# Crystals that contain caesium: density and minimum direct gap

Calculated data: density and minimum direct gap of 9 crystals that contain caesium. Method: MS2. Program: GPAW.

| crystal | density (g/cm³) | minimum direct gap (eV) |
|---|---|---|
| CsCaF3 (cubic perovskite) | 4.1 | 7.650 |
| CsCu3S2 (P-3m1) | 3.9 | 1.639 |
| CsKCl2 (R-3m) | 2.8 | 5.578 |
| CsCl (zinc blende) | 2.4 | 5.149 |
| CsAuSe (Cmcm) | 6.2 | 2.221 |
| CsI (CsCl type) | 4.4 | 4.683 |
| CsK2Bi (Heusler) | 4.1 | 0.700 |
| CsBr (CsCl type) | 4.4 | 5.237 |
| CsCl (CsCl type) | 4.0 | 5.863 |

For minimum direct gap, the top value is 7.650 eV, for CsCaF3. The bottom value is 0.700 eV, for CsK2Bi. The minimum direct gap does not follow the density in any clear way in these data. Down one group: CsCl (CsCl type) 5.863 eV, CsBr 5.237 eV, CsI 4.683 eV. The minimum direct gap falls at each step.